The table lists 8 crystals that contain chromium with their net spin moment per atom, volume per atom and formation energy, calculated with PBE+U in VASP. Unlike the other columns, the mean atomic mass is fixed by the formula.

| crystal | net moment per atom (μB) | volume per atom (Å³) | mean atomic mass (u) | formation energy (eV/atom) |
|---|---|---|---|---|
| Li2Cr2Al2O7 (P-31c) | 0.000 | 13.6 | 22 | -2.313 |
| LiTiCrO4 (Imma) | 0.000 | 10.7 | 24 | -2.892 |
| Cr2NiS2O10 (P-1) | 0.267 | 11.9 | 26 | -1.537 |
| K3CrF7 (P4/mbm) | 0.182 | 16.7 | 27 | -2.961 |
| LiCrPdF6 (P-31c) | 0.111 | 12.0 | 31 | -2.546 |
| Cr2Ni3O8 (Cmce) | 0.615 | 10.9 | 31 | -1.491 |
| ZnCrGeO4 (Pnma) | 0.570 | 12.2 | 36 | -1.934 |
| CsBaCrO3 (Cmce) | 0.500 | 20.1 | 62 | -2.234 |

A higher mean atomic mass tends to go with a larger net spin moment per atom, though not in every case. Against the tendency, the net spin moment per atom of LiCrPdF6 is smaller than that of Cr2NiS2O10 (0.111 μB against 0.267 μB), although LiCrPdF6 has the higher mean atomic mass (31 u against 26 u).